Data brief: maximum shift of a host atom and maximum gap near the Fermi level of magnesium vacancies

Calculations with r2SCAN in VASP gave the maximum shift of a host atom and maximum gap near the Fermi level of 10 magnesium vacancies, which are listed in the table.

```
crystal      crystal structure                                                defect  max. shift of a host atom (Å)  max. gap near the Fermi level (eV)
MgZnO2                      Cm            Mg vacancy (site 1 of 2), cell of 35 atoms                          0.538                                 2.4
RbMgBO3               P6_3/mmc                          Mg vacancy, cell of 35 atoms                          0.569                                 5.0
MgCr2O4                 spinel                          Mg vacancy, cell of 27 atoms                          0.135                                 1.6
KMgF3         cubic perovskite                          Mg vacancy, cell of 39 atoms                          0.087                                 8.3
Mg4AsBr3Cl2              P-62m  Mg vacancy (next to 2 As and 3 Br), cell of 29 atoms                          0.228                                 1.5
MgS                   wurtzite                          Mg vacancy, cell of 35 atoms                          0.089                                 3.6
Mg5ZnS6                   C2/m            Mg vacancy (site 1 of 3), cell of 23 atoms                          0.060                                 2.4
MgCdS2                    R-3m                          Mg vacancy, cell of 27 atoms                          0.147                                 2.2
Mg3P2                    P-3m1            Mg vacancy (4-fold site), cell of 29 atoms                          0.310                                 1.8
MgPb3Se4                  R-3m                          Mg vacancy, cell of 31 atoms                          0.152                                 0.5
```

The largest maximum shift of a host atom in the table belonged to the Mg vacancy in RbMgBO3 (0.569 Å), the smallest to the Mg vacancy in Mg5ZnS6 (0.060 Å). Across the entries, the maximum shift of a host atom and the maximum gap near the Fermi level varied without a clear pattern between them. For the 3 entries that contain oxygen, the mean maximum shift of a host atom came to 0.414 Å. For the others it came to 0.153 Å.